This table holds mean nearest-neighbour distance, Young's modulus and formation energy for 10 crystals that contain germanium, all calculated in GPAW at the LDA level.

| crystal | structure | mean nearest-neighbour distance (Å) | Young's modulus (GPa) | formation energy (eV/atom) |
|---|---|---|---|---|
| ZnGeP2 | I-42d | 2.32 | 135.98 | -0.22 |
| TiPdGe | half-Heusler | 2.53 | 156.38 | -0.69 |
| SrGeO3 | cubic perovskite | 2.04 | 344.90 | -2.61 |
| Si2GeSnC2 | P3m1 | 1.98 | 159.12 | 0.40 |
| RuGe | CsCl type | 2.58 | 227.83 | -0.29 |
| SiGe | NiAs type | 2.59 | 81.74 | 0.29 |
| SiGe2 | Pmn2_1 | 2.39 | 137.66 | 0.02 |
| Si7Ge | P-43m | 2.35 | 152.11 | 0.01 |
| TaSi3Ge4 | P-43m | 2.42 | 66.56 | 0.43 |
| Mg2SiGeO6 | R3 | 1.84 | 297.91 | -2.80 |

A higher Young's modulus generally goes with a lower formation energy, though not in every case. Compare Si2GeSnC2 and ZnGeP2: Young's modulus is 159.12 GPa and 135.98 GPa, formation energy is 0.40 eV/atom and -0.22 eV/atom. So Si2GeSnC2 has the higher Young's modulus but the higher formation energy. Young's modulus ranges from 66.56 GPa for TaSi3Ge4 to 344.90 GPa for SrGeO3.